Here are the calculated effective hole mass, minimum direct gap and effective electron mass for 13 crystals that contain antimony, obtained with PBEsol in VASP.

| crystal | hole mass (mₑ) | minimum direct gap (eV) | electron mass (mₑ) |
|---|---|---|---|
| ScSbO3 (R-3) | 1.67 | 2.7 | 0.738 |
| LaAl2SbO6 (R32) | 1.06 | 1.9 | 0.289 |
| AlCdSbS4 (I-4) | 0.76 | 1.5 | 0.471 |
| NaSbO3 (Cmcm) | 1.44 | 1.0 | 0.485 |
| Al5BiSb4 (R3m) | 0.14 | 0.9 | 0.063 |
| Al4Sb3As (P-43m) | 0.17 | 0.9 | 0.169 |
| Al2Ga2SbAs2P (Aem2) | 0.16 | 0.7 | 0.145 |
| Al3GaSb4 (P-43m) | 0.13 | 0.7 | 0.111 |
| Al2Ga2SbAsP2 (Cm) | 0.19 | 0.5 | 0.135 |
| InAlSb2 (P-4m2) | 0.08 | 0.5 | 0.037 |
| Al4InSb2As3 (R3m) | 0.18 | 0.4 | 0.076 |
| Ca3SbN (Pm-3m) | 0.14 | 0.3 | 0.133 |
| KZnSb (P6_3mc) | 0.11 | 0.3 | 0.044 |

There is a tendency for the effective hole mass to be larger in crystals whose effective electron mass is larger. Al4Sb3As and Al2Ga2SbAsP2 go against this. The effective electron mass of Al4Sb3As is larger (0.169 mₑ against 0.135 mₑ), but its effective hole mass is smaller (0.17 mₑ against 0.19 mₑ). Of the crystals, 3 contain oxygen. Their mean effective electron mass is 0.504 mₑ, that of the others 0.138 mₑ. Of the crystals in the table, ScSbO3 has the largest effective electron mass, 0.738 mₑ, and InAlSb2 the smallest effective electron mass, 0.037 mₑ.